The table lists the maximum zone-centre phonon frequency without LO shift and shear modulus of 12 crystals of three elements, calculated with MACE-MPA-0 in MACE 0.3.16.

```
crystal           max. phonon at Γ, no LO shift (cm⁻¹)  shear modulus (GPa)
VRuGe2 (Heusler)                                 138.5                19.05
Zr3GeSn2 (Cm)                                    220.5                33.73
Si5PbC6 (P3m1)                                   829.6               117.65
VZnO3 (Cmcm)                                     900.0                24.15
Ta5MoC6 (Cmmm)                                   604.6               210.37
SiGe3Sn6 (R3m)                                   283.7                15.73
Zr3Ta5C8 (R-3m)                                  685.6               216.14
Al7NiCu4 (Pmmm)                                  439.3                50.86
GaInSb2 (C222)                                   121.5                16.86
Mo2AsP (Pmn2_1)                                  344.5               114.05
NiAuPb4 (I422)                                   110.8                14.02
PdPtTe2 (P-3m1)                                  138.8                18.05
```

At the two ends of the maximum zone-centre phonon frequency without LO shift range are VZnO3, with 900.0 cm⁻¹, and NiAuPb4, with 110.8 cm⁻¹. Sorting by shear modulus roughly sorts by maximum zone-centre phonon frequency without LO shift too: a higher shear modulus mostly goes with a higher maximum zone-centre phonon frequency without LO shift. VRuGe2 goes against this tendency. Its shear modulus is higher than that of SiGe3Sn6 (19.05 GPa against 15.73 GPa), yet its maximum zone-centre phonon frequency without LO shift is lower (138.5 cm⁻¹ against 283.7 cm⁻¹). The same happens for Ta5MoC6 compared with VZnO3. With 210.37 GPa against 24.15 GPa, Ta5MoC6 has the higher shear modulus of the two, while its maximum zone-centre phonon frequency without LO shift (604.6 cm⁻¹) is lower than that of VZnO3 (900.0 cm⁻¹). Crystals that contain carbon (3 of them) average 706.6 cm⁻¹ in maximum zone-centre phonon frequency without LO shift, compared with 299.7 cm⁻¹ for the remaining entries.